Sheets that contain tungsten and their density of states near the Fermi level and work function

We report the density of states near the Fermi level and work function of 14 sheets that contain tungsten. The values were obtained from r2SCAN+D3(BJ) calculations in VASP 6.6.1.

```
crystal,form,DOS within 0.2 eV of the Fermi level (states/eV per atom),work function (eV)
WMoTe4,single layer,0.13,4.62
WTe2,2 layers,0.15,4.62
TaWMo2S8,2 layers,0.26,5.91
NbW3S8,single layer,0.29,5.92
NbW2S6,single layer,0.31,5.92
Nb2W2MoS10,2 layers,0.33,6.01
W2N3,2 layers,0.35,7.21
VWMoS6,single layer,0.38,5.90
TaWS4,single layer,0.38,5.97
ReWMoS6,2 layers,0.42,4.33
VWS4,2 layers,0.44,6.01
HfWSe4,2 layers,0.46,5.79
ReW2S6,2 layers,0.49,4.03
ReWS4,single layer,0.52,4.38
```

The work function does not follow the density of states near the Fermi level in any clear way here. For the 3 crystals that contain rhenium, the mean density of states near the Fermi level is 0.48 states/eV per atom. The remaining crystals average 0.32 states/eV per atom. The highest density of states near the Fermi level in the table belongs to ReWS4, at 0.52 states/eV per atom, and the lowest density of states near the Fermi level to WMoTe4, at 0.13 states/eV per atom.